### Calculated maximum atomic spin moment, volume per atom and formation energy of crystals of three elements

For 9 crystals of three elements, the maximum atomic spin moment, volume per atom and formation energy were calculated with PBE, using VASP, and the results are collected in the table. No calculation enters the mean atomic mass, which follows from the composition given by each formula.

```
crystal    structure  max. spin moment of an atom (μB)  volume per atom (Å³)  mean atomic mass (u)  formation energy (eV/atom)
Zr2CoSn4        Cmcm                               0.7                 21.36                 102.3                       −0.36
Ca3Ga4Fe4      I-43m                               1.8                 19.28                  56.6                       −0.24
Ti5Mn4Bi4        R3m                               2.5                 19.21                  99.6                        0.10
LaNiP       P6_3/mmc                               0.0                 19.17                  76.2                       −1.19
HfVS4             Pc                               1.2                 18.89                  59.6                       −1.03
Ta3Co5Si2     P4/mbm                               0.1                 12.99                  89.4                       −0.39
FeNi2Pt         Pmm2                               3.1                 12.48                  92.1                       −0.15
FeNi9Pt2      P4/mmm                               2.9                 11.84                  81.2                       −0.07
Co2NiCu         R-3m                               1.7                 11.15                  60.0                        0.07
```

No crystal here exceeds Ti5Mn4Bi4 in formation energy, which reaches 0.10 eV/atom, and none falls below LaNiP, which comes to −1.19 eV/atom. The maximum atomic spin moment and the formation energy move mostly in the same direction: a larger maximum atomic spin moment usually goes with a higher formation energy. Compare FeNi2Pt with Ti5Mn4Bi4: although FeNi2Pt has the larger maximum atomic spin moment, 3.1 μB as opposed to 2.5 μB, its formation energy (−0.15 eV/atom) is lower than that of Ti5Mn4Bi4 (0.10 eV/atom).